**Point defects in crystals that contain yttrium compared by defect formation energy, maximum gap near the Fermi level and maximum shift of a host atom**

This table covers 14 point defects in crystals that contain yttrium. It shows defect formation energy, maximum gap near the Fermi level and maximum shift of a host atom. Each value is an r2SCAN result from VASP 6.6.1.

| crystal | crystal structure | defect | defect formation energy (eV) | max. gap near the Fermi level (eV) | max. shift of a host atom (Å) |
|---|---|---|---|---|---|
| YV2InO8 | I-4 | O vacancy (3-fold site), cell of 23 atoms | 4.695 | 1.6 | 0.460 |
| Y3C2I | P-3m1 | C vacancy, cell of 23 atoms | 1.824 | 0.4 | 0.106 |
| NaYS2 | R-3m | Na interstitial, cell of 29 atoms | 1.485 | 2.8 | 0.409 |
| LaYO3 | P3m1 | O vacancy (3-fold site), cell of 29 atoms | 6.844 | 3.2 | 0.479 |
| YTaGe2O8 | I-4m2 | O vacancy (site 1 of 2), cell of 35 atoms | 3.790 | 2.9 | 0.339 |
| YSc2In2N5 | R3m | Sc-on-In antisite (site 1 of 2), cell of 30 atoms | -4.258 | 1.2 | 0.058 |
| YVO4 | I4_1/amd | V vacancy, cell of 35 atoms | 13.354 | 1.2 | 1.736 |
| Y2ZnS4 | spinel | Y-on-Zn antisite, cell of 28 atoms | -2.494 | 1.6 | 0.166 |
| YScN2 | Pmmn | O interstitial, cell of 33 atoms | 0.072 | 0.5 | 0.497 |
| YSc5N6 | P2/m | N vacancy (site 3 of 4), cell of 23 atoms | 4.066 | 0.6 | 0.108 |
| YSc2InN4 | P2/m | Y-on-In antisite, cell of 32 atoms | -4.053 | 1.0 | 0.034 |
| YScAl2N4 | P2/m | Sc-on-Al antisite (site 2 of 2), cell of 32 atoms | -1.012 | 0.9 | 0.082 |
| YScAlN3 | Cm | Sc-on-Y antisite (site 2 of 2), cell of 24 atoms | -0.772 | 0.8 | 0.079 |
| YSc2N3 | P2/m | Y-on-Sc antisite (site 1 of 3), cell of 24 atoms | 0.393 | 0.4 | 0.068 |

Look at maximum shift of a host atom and defect formation energy side by side. A larger maximum shift of a host atom usually comes with a higher defect formation energy. The O interstitial in YScN2 goes against this. Its maximum shift of a host atom is larger than that of the N vacancy in YSc5N6, 0.497 Å against 0.108 Å. Yet its defect formation energy is lower: 0.072 eV against 4.066 eV. Look also at the Y-on-Zn antisite in Y2ZnS4 and the Y-on-Sc antisite in YSc2N3. With 0.166 Å, the Y-on-Zn antisite in Y2ZnS4 has the larger maximum shift of a host atom of the two, while the Y-on-Sc antisite in YSc2N3 has 0.068 Å. In defect formation energy, though, the Y-on-Zn antisite in Y2ZnS4 comes out lower, with -2.494 eV against 0.393 eV for the Y-on-Sc antisite in YSc2N3. Of all the crystals here, the V vacancy in YVO4 has the highest defect formation energy. Its value is 13.354 eV. The lowest defect formation energy is that of the Sc-on-In antisite in YSc2In2N5, -4.258 eV. The 4 crystals that contain oxygen have a mean defect formation energy of 7.171 eV. The others average -0.475 eV. For these defects, the charge is zero. Their energies are given for exchange of atoms with the pure elements.